For 10 films with (11-20) faces, the electron affinity, band gap and ionisation energy are given in the following table. The values were obtained from calculations with PBEsol+D3 in GPAW. For the relaxation of the crystal structures, which was done before these calculations, PBEsol had been used.

| crystal | crystal structure | film | electron affinity (eV) | band gap (eV) | ionisation energy (eV) |
|---|---|---|---|---|---|
| AlGaAsN(11-20) | P3m1 | 3.6 Å | 3.261 | 2.259 | 5.519 |
| Cd2PI(11-20) | P3m1 | 10.9 Å | 4.037 | 0.969 | 5.007 |
| BeO(11-20) | wurtzite | 8.1 Å | 0.458 | 6.702 | 7.160 |
| AlGaPN(11-20) | P3m1 | 7.0 Å | 4.272 | 1.088 | 5.360 |
| Ga2InP3(11-20) | P3m1 | 3.9 Å | 3.769 | 1.802 | 5.571 |
| MgZnNF(11-20) | P-6m2 | 7.0 Å | 3.162 | 1.428 | 4.590 |
| Zn2Cd2TeS3(11-20) | P3m1 | 8.1 Å | 3.906 | 1.568 | 5.475 |
| AlGaInAs3(11-20) | P3m1 | 8.2 Å | 4.076 | 1.050 | 5.126 |
| Ga3AsP2(11-20) | P3m1 | 5.8 Å | 5.025 | 0.262 | 5.287 |
| Ga3SbAsP(11-20) | P3m1 | 4.1 Å | 3.581 | 1.532 | 5.113 |

When the crystals are compared in pairs, the one with the higher ionisation energy usually also has the larger band gap. The trend does not hold everywhere. Compared with MgZnNF(11-20), Ga3AsP2(11-20) has a higher ionisation energy (5.287 eV against 4.590 eV), but its band gap is smaller (0.262 eV against 1.428 eV). A second case of this kind is given by AlGaPN(11-20) and Ga3SbAsP(11-20). The ionisation energy is 5.360 eV for AlGaPN(11-20) and 5.113 eV for Ga3SbAsP(11-20), so it is higher for AlGaPN(11-20). The band gap, however, is 1.088 eV for AlGaPN(11-20) and 1.532 eV for Ga3SbAsP(11-20), which means that it is smaller for AlGaPN(11-20). Of all crystals in the table, BeO(11-20) has the highest ionisation energy, 7.160 eV, while MgZnNF(11-20) has the lowest ionisation energy, 4.590 eV.